For 18 point defects in crystals that contain magnesium, the maximum shift of a host atom, defect formation energy and outward shift of the neighbours given below were obtained from PET-OMat-S calculations performed in UPET.

\begin{tabular}{lrrrrr}
\hline
crystal & crystal structure & defect & max. shift of a host atom (Å) & defect formation energy (eV) & mean outward shift of neighbours (Å) \\
\hline
Mg7Al & P-6m2 & Al vacancy, cell of 47 atoms & 0.02 & 0.79 & 0.01 \\
Y2MgTe4 & P-6m2 & Te vacancy (4-fold site), cell of 27 atoms & 0.65 & 3.51 & -0.27 \\
MgAl2Cu & Cmcm & Al vacancy, cell of 31 atoms & 0.16 & 1.38 & -0.03 \\
MgCdPI & P3m1 & P-on-I antisite, −1\% biaxial strain in the (0001) plane, cell of 36 atoms & 1.12 & 1.38 & -0.51 \\
MgSb2O6 & P4\_2/mnm & Sb-on-Mg antisite, cell of 36 atoms & 0.14 & 5.58 & 0.10 \\
Mg6ZnO7 & C2/m & Zn-on-Mg antisite (site 2 of 3), cell of 42 atoms & 0.03 & 2.78 & 0.03 \\
MgZnSe2 & P3m1 & Mg vacancy (site 3 of 3), cell of 35 atoms & 0.11 & 4.47 & -0.10 \\
YMgAuPb & I-4m2 & Au-on-Pb antisite, −1\% biaxial strain in the (001) plane, cell of 32 atoms & 0.14 & -1.16 & -0.13 \\
MgI2 & – & Mg-on-I antisite, sheet, cell of 36 atoms & 0.22 & 7.11 & 0.22 \\
La3Mg3Ga2Tl & P3 & La-on-Mg antisite, cell of 27 atoms & 0.17 & 0.61 & 0.07 \\
MgSnO3 & R-3 & Mg-on-Sn antisite, cell of 40 atoms & 0.09 & 1.98 & 0.01 \\
MgCdS2 & P3m1 & Cd-on-Mg antisite, cell of 36 atoms & 0.10 & 1.54 & 0.08 \\
KNaMg2As2 & P4mm & Na-on-Mg antisite, cell of 24 atoms & 0.22 & 1.14 & 0.12 \\
Mg6AgAu & P4/mmm & Mg-on-Au antisite, cell of 32 atoms & 0.09 & 1.67 & 0.09 \\
RbMgH3 & cubic perovskite & H vacancy, cell of 39 atoms & 0.13 & 1.16 & 0.13 \\
Mg6ZnCdO8 & P4/mmm & Zn-on-Mg antisite (site 2 of 3), cell of 32 atoms & 0.04 & 2.76 & 0.03 \\
LiMg7 & P-6m2 & Mg-on-Li antisite, +0.5\% biaxial strain in the (0001) plane, cell of 48 atoms & 0.02 & 0.08 & 0.02 \\
CaMgAsBr & Pmm2 & As vacancy, cell of 31 atoms & 0.32 & 2.76 & -0.26 \\
\hline
\end{tabular}

The table reveals no consistent connection between maximum shift of a host atom and outward shift of the neighbours. The smallest outward shift of the neighbours in the table is that of the P-on-I antisite in MgCdPI (−0.51 Å), and the largest outward shift of the neighbours is that of the Mg-on-I antisite in MgI2 (0.22 Å).